The table below lists the calculated maximum atomic spin moment and volume per atom of 19 crystals that contain lanthanum, obtained with PBE in VASP 6.6.1. Calculations of this kind do not tell us whether all of these crystals can actually be made, and some of them exist only on paper.

\begin{tabular}{lrrr}
\hline
crystal & structure & max. spin moment of an atom (μB) & volume per atom (Å³) \\
\hline
LaCo12B6 & R-3m & 0.89 & 10.10 \\
LaCo6Ni6B6 & R-3m & 0.15 & 10.13 \\
La2AlFeO6 & Fm-3m & 0.88 & 11.11 \\
LaLu2FeO6 & Amm2 & 3.88 & 13.48 \\
LaFe4P12 & Im-3 & 0.00 & 14.08 \\
Sr2LaIrO6 & R-3 & 1.15 & 15.19 \\
LaMn5Al7 & C2 & 2.62 & 15.49 \\
La6Co13Rh4 & Im-3m & 1.47 & 16.90 \\
LaMn2Ge2 & I4/mmm & 2.21 & 18.31 \\
La2Ni2Pd7Sb3 & Cmcm & 0.00 & 18.83 \\
LaCd4Ni2 & P4\_2/mnm & 0.00 & 20.44 \\
LaIn6Ni3 & Pmmn & 0.00 & 20.59 \\
LaNiAs & P6\_3/mmc & 0.00 & 20.67 \\
La2MnPdSi2 & P2\_1/c & 2.99 & 21.50 \\
LaMg4Co & P-62m & 0.20 & 22.52 \\
LaIn3Ni & Pm-3m & 0.00 & 23.18 \\
BaLa2V5 & P6\_3/mmc & 1.50 & 24.56 \\
LaVSb3 & Pbcm & 1.27 & 25.97 \\
La6LuNi3 & P6\_3mc & 0.00 & 27.67 \\
\hline
\end{tabular}

The maximum atomic spin moment does not follow the volume per atom in any clear way across this set. Of the crystals in the table, 3 contain iron. Their mean volume per atom is 12.89 Å³, against 19.50 Å³ for the others. Of all entries, La6LuNi3 shows the largest volume per atom, 27.67 Å³, and LaCo12B6 the smallest, 10.10 Å³.